Here are 8 point defects in crystals that contain tin with their maximum gap near the Fermi level, distance to the site's neighbours and change in volume per atom. The values come from PBE calculations run in the unnamed code.

```
crystal,crystal structure,defect,max. gap near the Fermi level (eV),mean distance to neighbours (Å),change in volume (%)
Mg2SiSnO6,R3,"Ti-doped, cell of 40 atoms",3.57,1.9933,-1.31
Mg2SnO4,Imma,"Al-doped, cell of 28 atoms",2.74,1.9688,-3.03
SnP2O7,P-1,"F-doped, cell of 40 atoms",2.54,1.5601,2.81
KSn2Cl5,I4/mcm,12.5% In,1.80,2.6219,0.99
Si2SnC3,Cm,"Al-doped, cell of 24 atoms",0.99,2.0388,1.09
HfSn3O8,C2/m,6.25% N,0.98,2.1311,0.94
Ti3Sn3N8,P-6,6.25% C,0.75,2.0132,1.39
SnPbSeS,R3m,14.3% N,0.27,2.8435,-1.56
```

Of all the crystals listed, SnPbSeS with 14.3% N has the largest distance to the site's neighbours and F-doped SnP2O7 the smallest distance to the site's neighbours: 2.8435 Å and 1.5601 Å, respectively. Going up in distance to the site's neighbours, the maximum gap near the Fermi level mostly goes down: a larger distance to the site's neighbours tends to come with a smaller maximum gap near the Fermi level. It doesn't hold for KSn2Cl5 with 12.5% In and Ti3Sn3N8 with 6.25% C. With 2.6219 Å against 2.0132 Å, KSn2Cl5 with 12.5% In has the larger distance to the site's neighbours of the two, yet its maximum gap near the Fermi level (1.80 eV) is larger than that of Ti3Sn3N8 with 6.25% C (0.75 eV). The mean distance to the site's neighbours is 1.9133 Å among the 4 crystals that contain oxygen and 2.3794 Å among the remaining ones. Ti-doped Mg2SiSnO6 and Ti3Sn3N8 with 6.25% C have nearly the same distance to the site's neighbours (1.9933 Å and 2.0132 Å), but clearly different values of maximum gap near the Fermi level: 3.57 eV and 0.75 eV.